Formation energy, net spin moment per atom, volume per atom and degree of spin polarisation near the Fermi level of crystals that contain rhodium

We calculated formation energy, net spin moment per atom, volume per atom and degree of spin polarisation near the Fermi level for 9 crystals that contain rhodium. The method was PBEsol, and the program was VASP.

```
crystal     structure  formation energy (eV/atom)  net moment per atom (μB)  volume per atom (Å³)  degree of spin polarisation (%)
Co5Rh            C2/m                        0.06                      1.46                  11.0                             48.1
Co2RhIr          P3m1                        0.06                      0.83                  12.3                              2.0
MnCoRhGe        F-43m                       -0.31                      1.25                  12.5                             86.6
CeIn3Ag2Rh      P-4m2                       -0.18                      0.11                  21.9                             47.6
Rh3Ru5          Im-3m                        0.58                      0.28                  13.8                              5.6
CoRh               Pm                        0.08                      0.98                  12.2                             12.4
Fe4Co3Rh       P4/mmm                        0.01                      2.18                  11.5                             62.6
Co2Rh          I4/mcm                        0.45                      1.34                  12.7                             36.2
TiAlCoRh         Pmmm                       -0.73                      0.15                  13.0                             21.5
```

Sorting by the volume per atom roughly sorts the crystals by the net spin moment per atom in reverse. One exception involves Co2Rh and Co2RhIr. Of the two, Co2Rh has the larger volume per atom, 12.7 Å³ to 12.3 Å³. Its net spin moment per atom, at 1.34 μB, is larger than the 0.83 μB of Co2RhIr. The largest volume per atom belongs to CeIn3Ag2Rh. The smallest belongs to Co5Rh.